## Volume per atom, density and Debye temperature in a set of crystals of two elements

Here we look at 10 crystals of two elements. Their volume per atom, density and Debye temperature were calculated with r2SCAN+rVV10, using VASP 6.6.1, and are given in the table. The mean atomic mass in the table is not a calculated result, since it follows directly from the formula.

```
crystal    structure  mean atomic mass (u)  volume per atom (Å³)  density (g/cm³)  elastic Debye temperature (K)
InP      zinc blende                    73                 25.47              4.8                         301.45
CdSe        wurtzite                    96                 28.61              5.6                         174.08
InSb        wurtzite                   118                 34.77              5.6                         200.07
YN         NiAs type                    51                 14.88              5.7                         547.74
AlCo       CsCl type                    43                 11.16              6.4                         681.67
InBi     zinc blende                   162                 38.09              7.1                         147.23
ScIn3     Cu3Au type                    97                 22.43              7.2                         231.09
Nb3Au          Pm-3n                   119                 17.86             11.1                         319.19
ScPt3     Cu3Au type                   158                 15.67             16.7                         333.69
MnPt3     Cu3Au type                   160                 14.85             17.9                         322.36
```

When we compare the volume per atom with the Debye temperature, we see that a larger volume per atom usually comes with a lower Debye temperature. This does not hold for InP and ScIn3, though: the volume per atom of InP is larger (25.47 Å³ compared with 22.43 Å³), yet its Debye temperature is higher than that of ScIn3 (301.45 K compared with 231.09 K). We split the table into the 4 crystals that contain indium and the others. The mean Debye temperature is 219.96 K for the first group and 396.45 K for the second.